Films that contain oxygen: computed mean nearest-neighbour distance and surface energy

Collected here are the mean nearest-neighbour distance and surface energy of 9 films that contain oxygen, as obtained from PET-OMat-S+D3(BJ) calculations in UPET.

```
crystal        crystal structure    film  mean nearest-neighbour distance (Å)  surface energy (J/m²)
BaSrO2(11-20)               R-3m   5.7 Å                               2.5630                    1.3
HfSnO4(100)               P2_1/m  11.3 Å                               1.9981                    1.5
ZrHfO4(110)               I4_1/a   3.6 Å                               1.9944                    1.2
ZrO2(110)               I4_1/amd   5.7 Å                               1.9717                    1.6
GeSnO4(010)                 Cmmm  13.3 Å                               1.9457                    1.3
HfSiO4(010)                 Cmmm  13.0 Å                               1.8481                    1.5
TiO2(100)                   Pbcn   4.6 Å                               1.7992                    1.5
Al2O3(0001)                 R-3c   8.8 Å                               1.7989                    2.0
NbVO5(010)                    Cm   5.6 Å                               1.7633                    0.7
```

With 2.5630 Å, BaSrO2(11-20) shows the largest mean nearest-neighbour distance of the set, whereas NbVO5(010), at 1.7633 Å, shows the smallest mean nearest-neighbour distance. No clear relation between mean nearest-neighbour distance and surface energy appears in this table.